### Calculated values of volume per atom and density for crystals that contain aluminium

The volume per atom and density of 15 crystals that contain aluminium were computed at the PBE level with VASP. The table below gives the results. Mean atomic masses were taken from the chemical formulas, not from the calculations.

```
crystal	structure	mean atomic mass (u)	volume per atom (Å³)	density (g/cm³)
AlTlAsP	P3m1	84.3	25.866	5.413
AlIn3As3P	Amm2	78.4	27.173	4.791
AlIn4As2P3	Cm	72.9	26.337	4.596
AlGa2BiP4	Pm	62.4	23.238	4.460
Al2Ga2As3N	Pm	54.0	20.311	4.417
ZnAl	R-3m	46.2	15.886	4.827
AlGaInN3	I4mm	42.3	11.243	6.241
AlGa5PN5	P3m1	39.7	12.899	5.113
Y2ScAlN4	Cm	38.2	12.694	5.000
Al5Cu2	P6_3/mmc	37.4	15.153	4.101
LuScAl2O6	I-42m	37.0	9.789	6.274
Al5Co2	P6_3/mmc	36.1	13.819	4.339
Al2GaP2N	I-4m2	33.3	16.744	3.300
NaAlMo2O8	P2	30.8	11.227	4.559
Al2CS	R-3m	24.5	12.222	3.330
```

The volume per atom was largest for AlIn3As3P, with 27.173 Å³, and smallest for LuScAl2O6, with 9.789 Å³. A higher mean atomic mass tended to go with a larger volume per atom. An exception appeared between AlGaInN3 and Al2GaP2N. The mean atomic mass was 42.3 u for AlGaInN3 and 33.3 u for Al2GaP2N, but the volume per atom was 11.243 Å³ and 16.744 Å³, so the volume per atom of AlGaInN3 was smaller. For the 4 entries that contain arsenic, the mean volume per atom came to 24.922 Å³. For the others it came to 14.083 Å³.